Calculations with r2SCAN+rVV10 in VASP 6.6.1 were carried out for 9 crystals of space group Cm. The table lists the resulting mean nearest-neighbour distance, formation energy and density.

| crystal | mean nearest-neighbour distance (Å) | formation energy (eV/atom) | density (g/cm³) |
|---|---|---|---|
| Al2Ga2PN3 | 1.98 | -0.8283 | 4.284 |
| Zn4Te3S | 2.49 | -0.5960 | 5.431 |
| Sn2SeS3 | 2.59 | -0.5550 | 4.778 |
| ScGeSbTe4 | 2.88 | -0.5438 | 5.777 |
| AlBPN | 1.73 | -0.4802 | 2.711 |
| Mo4Te5Se2S | 2.59 | -0.4725 | 7.130 |
| NbMoTe4 | 2.74 | -0.4095 | 7.404 |
| AlBAsN | 1.78 | -0.4002 | 3.846 |
| AlBSbN | 1.86 | -0.2068 | 4.601 |

Crystals with a higher density generally had a larger mean nearest-neighbour distance as well. Against the tendency, Zn4Te3S shows a higher density than Sn2SeS3 (5.431 g/cm³ vs. 4.778 g/cm³), while its mean nearest-neighbour distance is smaller (2.49 Å vs. 2.59 Å). The 4 crystals that contain tellurium had a mean density of 6.436 g/cm³, the others one of 4.044 g/cm³.